# Results for crystals of three elements: formation energy and mean nearest-neighbour distance

For 15 crystals of three elements, the formation energy and mean nearest-neighbour distance were calculated with PET-OMat-S, using UPET 0.3.1. The results are collected in the following table.

\begin{tabular}{lrrr}
\hline
crystal & structure & formation energy (eV/atom) & mean nearest-neighbour distance (Å) \\
\hline
Os6GeAs & R-3m & 0.585 & 2.548 \\
AgGeN & P6\_3mc & 0.267 & 2.245 \\
Al4Sb3As & Pm-3m & 0.049 & 2.829 \\
CoRh2Ir & Pmm2 & 0.024 & 2.648 \\
TaNb2Co3 & Cm & -0.011 & 2.534 \\
Nb2WMo2 & R-3m & -0.066 & 2.765 \\
Mn2NiPt & Pmmm & -0.202 & 2.603 \\
Mg4SiGe & R-3m & -0.210 & 2.759 \\
MnFePt2 & P4/mmm & -0.277 & 2.631 \\
K4ZnP2 & R-3m & -0.417 & 2.852 \\
Cd3NiS4 & Amm2 & -0.450 & 2.404 \\
Pb2SeS & P4/nmm & -0.552 & 3.003 \\
Li4BrN & P-43m & -0.590 & 1.925 \\
LaFe2Si2 & I4/mmm & -0.609 & 2.467 \\
LaAuGe & P6\_3mc & -0.897 & 2.819 \\
\hline
\end{tabular}

In this table, knowing the mean nearest-neighbour distance of a crystal said little about its formation energy.